**Log entry, crystals of two elements: density, Fermi velocity and mean nearest-neighbour distance**

This table holds the density, Fermi velocity and mean nearest-neighbour distance for 16 crystals of two elements. None of it is measured: the numbers were computed with LDA, using GPAW. We list the mean atomic mass for reference only, since it comes from the formula and not from the calculations.

```json
[
  {"crystal": "GaBi (R-3m)", "mean atomic mass (u)": 139.4, "density (g/cm³)": 9.4, "mean Fermi velocity (×10⁵ m/s)": 11.9, "mean nearest-neighbour distance (Å)": 3.15},
  {"crystal": "SnTe2 (CdI2 type)", "mean atomic mass (u)": 124.6, "density (g/cm³)": 7.1, "mean Fermi velocity (×10⁵ m/s)": 9.8, "mean nearest-neighbour distance (Å)": 3.01},
  {"crystal": "SiPb2 (fluorite)", "mean atomic mass (u)": 147.5, "density (g/cm³)": 8.9, "mean Fermi velocity (×10⁵ m/s)": 8.2, "mean nearest-neighbour distance (Å)": 2.99},
  {"crystal": "ScAl3 (Cu3Au type)", "mean atomic mass (u)": 31.5, "density (g/cm³)": 3.2, "mean Fermi velocity (×10⁵ m/s)": 7.3, "mean nearest-neighbour distance (Å)": 2.85},
  {"crystal": "LiAg3 (Cmmm)", "mean atomic mass (u)": 82.6, "density (g/cm³)": 8.9, "mean Fermi velocity (×10⁵ m/s)": 10.5, "mean nearest-neighbour distance (Å)": 2.79},
  {"crystal": "TaTe2 (R3m)", "mean atomic mass (u)": 145.4, "density (g/cm³)": 9.7, "mean Fermi velocity (×10⁵ m/s)": 2.7, "mean nearest-neighbour distance (Å)": 2.75},
  {"crystal": "NbW (Fd-3m)", "mean atomic mass (u)": 138.4, "density (g/cm³)": 14.3, "mean Fermi velocity (×10⁵ m/s)": 8.2, "mean nearest-neighbour distance (Å)": 2.75},
  {"crystal": "AlPt3 (Cu3Au type)", "mean atomic mass (u)": 153.1, "density (g/cm³)": 17.8, "mean Fermi velocity (×10⁵ m/s)": 3.9, "mean nearest-neighbour distance (Å)": 2.72},
  {"crystal": "WSi (CsCl type)", "mean atomic mass (u)": 106.0, "density (g/cm³)": 12.9, "mean Fermi velocity (×10⁵ m/s)": 4.7, "mean nearest-neighbour distance (Å)": 2.61},
  {"crystal": "IrMo2 (fluorite)", "mean atomic mass (u)": 128.0, "density (g/cm³)": 12.3, "mean Fermi velocity (×10⁵ m/s)": 3.8, "mean nearest-neighbour distance (Å)": 2.56},
  {"crystal": "Cr3Te (Fm-3m)", "mean atomic mass (u)": 70.9, "density (g/cm³)": 9.2, "mean Fermi velocity (×10⁵ m/s)": 2.5, "mean nearest-neighbour distance (Å)": 2.55},
  {"crystal": "NbS2 (R3m)", "mean atomic mass (u)": 52.3, "density (g/cm³)": 4.8, "mean Fermi velocity (×10⁵ m/s)": 2.6, "mean nearest-neighbour distance (Å)": 2.44},
  {"crystal": "NiCu (C2/m)", "mean atomic mass (u)": 61.1, "density (g/cm³)": 9.7, "mean Fermi velocity (×10⁵ m/s)": 2.4, "mean nearest-neighbour distance (Å)": 2.41},
  {"crystal": "MnCo2 (CdI2 type)", "mean atomic mass (u)": 57.6, "density (g/cm³)": 9.8, "mean Fermi velocity (×10⁵ m/s)": 3.0, "mean nearest-neighbour distance (Å)": 2.38},
  {"crystal": "VS (WC type)", "mean atomic mass (u)": 41.5, "density (g/cm³)": 5.5, "mean Fermi velocity (×10⁵ m/s)": 3.7, "mean nearest-neighbour distance (Å)": 2.34},
  {"crystal": "CrH2 (fluorite)", "mean atomic mass (u)": 18.0, "density (g/cm³)": 5.6, "mean Fermi velocity (×10⁵ m/s)": 3.3, "mean nearest-neighbour distance (Å)": 1.74}
]
```

- The mean nearest-neighbour distance ranges from 1.74 Å for CrH2 up to 3.15 Å for GaBi.
- Where the Fermi velocity is higher, the mean nearest-neighbour distance is usually larger too.
- For VS and Cr3Te the rule breaks down. The Fermi velocity is 3.7 ×10⁵ m/s for VS and 2.5 ×10⁵ m/s for Cr3Te, while the mean nearest-neighbour distance is 2.34 Å for VS and 2.55 Å for Cr3Te, so the mean nearest-neighbour distance of VS is smaller.
- We see the same kind of break with IrMo2 and TaTe2 too. For Fermi velocity, IrMo2 has 3.8 ×10⁵ m/s and TaTe2 has 2.7 ×10⁵ m/s, so the Fermi velocity of IrMo2 is higher. For mean nearest-neighbour distance, however, IrMo2 has 2.56 Å and TaTe2 has 2.75 Å, which means the mean nearest-neighbour distance of IrMo2 is smaller.